## Maximum shift of a host atom, outward shift of the neighbours and density of states near the Fermi level of point defects in crystals that contain titanium

This table holds the maximum shift of a host atom, outward shift of the neighbours and density of states near the Fermi level that I calculated for 12 point defects in crystals that contain titanium. The calculations were done with PBE in the unnamed plane-wave code.

| crystal | crystal structure | defect | max. shift of a host atom (Å) | mean outward shift of neighbours (Å) | DOS within 0.4 eV of the Fermi level (states/eV per atom) |
|---|---|---|---|---|---|
| TiIr2RuO8 | Pmmm | Ru-on-Ir antisite (site 1 of 2), cell of 24 atoms | 0.009 | 0.0 | 0.52 |
| TiW7 | P2/m | Ti-on-W antisite (site 2 of 4), cell of 32 atoms | 0.023 | 0.0 | 0.55 |
| TiMn2B6 | R-3m | Mn vacancy, cell of 35 atoms | 0.044 | 0.0 | 0.37 |
| Ti3Ta3Si2C4 | P3m1 | C vacancy (site 3 of 4), cell of 47 atoms | 0.048 | 0.0 | 0.41 |
| HfTi2N3 | P2/m | N vacancy (site 2 of 4), cell of 23 atoms | 0.058 | 0.0 | 0.42 |
| Hf2TiNb3N6 | P3m1 | N vacancy (site 3 of 6), cell of 47 atoms | 0.065 | 0.0 | 0.38 |
| Ti2SiGe | P2/m | Si-on-Ge antisite, cell of 24 atoms | 0.081 | 0.0 | 0.66 |
| TiPt8 | I4/mmm | Ti-on-Pt antisite (next to 11 Pt and 1 Ti), cell of 27 atoms | 0.102 | 0.0 | 0.76 |
| ZrTi2N3 | I4/mmm | Zr vacancy, cell of 29 atoms | 0.139 | 0.1 | 0.35 |
| TiCoSi | P-62m | Co-on-Si antisite (next to 6 Co and 3 Ti), cell of 27 atoms | 0.244 | -0.1 | 0.80 |
| Ti9WGe6 | Amm2 | Ge vacancy (site 4 of 4), cell of 31 atoms | 0.270 | -0.1 | 0.83 |
| Ti3TaSi3Ge | Pmm2 | Si-on-Ti antisite (site 3 of 3), cell of 32 atoms | 0.369 | 0.0 | 0.57 |

On the whole, a higher density of states near the Fermi level goes with a smaller outward shift of the neighbours in this table. Of all the crystals, the Ge vacancy in Ti9WGe6 has the highest density of states near the Fermi level, at 0.83 states/eV per atom, and the Zr vacancy in ZrTi2N3 has the lowest, at 0.35 states/eV per atom.